Computed densities of states at the Fermi level across crystals of three elements

For 8 crystals of three elements, the densities of states at the Fermi level were calculated with optB88-vdW using VASP 6.6.1, and the results are collected in the following table. Structural relaxation had already been done with PBE, and the calculations use those structures. The mean atomic mass follows from the chemical formula alone and is not a result of the calculations.

\begin{tabular}{lrr}
\hline
crystal & mean atomic mass (u) & DOS at the Fermi level (states/eV per atom) \\
\hline
La3ScAg4 (Im-3m) & 112 & 0.908 \\
NiPtGe2 (Pmn2\_1) & 100 & 0.323 \\
AuSbS2 (C2/m) & 96 & 0.224 \\
HfMoP2 (Imm2) & 84 & 0.146 \\
Mg3ScAg4 (Im-3m) & 69 & 0.660 \\
ZrNbC2 (R-3m) & 52 & 0.336 \\
IrMoO6 (P4/mmm) & 48 & 0.373 \\
LaB5C (P4mm) & 29 & 0.210 \\
\hline
\end{tabular}

With 0.908 states/eV per atom, La3ScAg4 shows the highest density of states at the Fermi level of the set, whereas HfMoP2, at 0.146 states/eV per atom, shows the lowest density of states at the Fermi level. As far as this table shows, the density of states at the Fermi level cannot be told from the mean atomic mass.